Computed work function and density of states near the Fermi level of films that contain gold

This table gives calculated values of the work function and density of states near the Fermi level for 9 films that contain gold. All values come from PBE+D3(BJ) calculations run in CP2K. Note the two steps: the structures were relaxed with PBEsol, and the properties were calculated afterwards with a different method.

```
crystal          crystal structure    film  work function (eV)  DOS within 0.2 eV of the Fermi level (states/eV per atom)
LiGaAu(110)           half-Heusler  10.6 Å               3.483                                                      0.442
MgAu(110)                CsCl type   4.6 Å               3.903                                                      0.556
In4Au(001)                    Ccce  12.8 Å               3.906                                                      0.453
Mg2CdAu(110)               Heusler   4.7 Å               3.917                                                      0.344
In2AuSb2(001)                 P2/c   5.7 Å               3.994                                                      0.444
CuAu5Sn6(10-10)              P-3m1  11.2 Å               4.381                                                      0.490
Cu2AgAuSn2(100)               I4mm   8.2 Å               4.391                                                      0.372
CuAuSn2(010)                  Imm2   5.2 Å               4.405                                                      0.619
AgAu(010)                     Pmmn   6.1 Å               4.686                                                      0.350
```

The work function and the density of states near the Fermi level vary here without any evident relation to each other. A close work function does not mean a close density of states near the Fermi level. For CuAu5Sn6(10-10), the work function is 4.381 eV and the density of states near the Fermi level 0.490 states/eV per atom, for CuAuSn2(010) the work function is 4.405 eV and the density of states near the Fermi level 0.619 states/eV per atom.